Calculations with r2SCAN in GPAW were carried out for 8 hydrogen interstitials. The table gives the resulting defect formation energy and maximum gap near the Fermi level.

| crystal | crystal structure | defect | defect formation energy (eV) | max. gap near the Fermi level (eV) |
|---|---|---|---|---|
| NaHF2 | I4/mcm | H interstitial, cell of 33 atoms | 5.3 | 7.756 |
| Si3N4 | I-43d | H interstitial, cell of 29 atoms | 3.8 | 4.686 |
| ZrHfO4 | I4_1/a | H interstitial, cell of 25 atoms | 3.2 | 4.408 |
| Zr3HfO8 | Pmm2 | H interstitial, cell of 25 atoms | 3.0 | 4.296 |
| GeO2 | P4_12_12 | H interstitial, cell of 25 atoms | 1.7 | 3.703 |
| MgIn2O4 | spinel | H interstitial, cell of 29 atoms | 1.8 | 2.328 |
| Ga2HgS4 | I-4 | H interstitial, cell of 36 atoms | 1.7 | 2.117 |
| Hf3N4 | I-43d | H interstitial, cell of 29 atoms | 2.5 | 1.332 |

In general, the maximum gap near the Fermi level is larger where the defect formation energy is higher, with some exceptions. The tendency does not hold for the H interstitial in Hf3N4 and the H interstitial in GeO2: with 2.5 eV the defect formation energy of the H interstitial in Hf3N4 is higher than the 1.7 eV of the H interstitial in GeO2, while the maximum gap near the Fermi level of the H interstitial in Hf3N4, 1.332 eV, is smaller than that of the H interstitial in GeO2, 3.703 eV. The defects are neutral, and each energy is referenced to the pure elements as the source or sink of the exchanged atoms.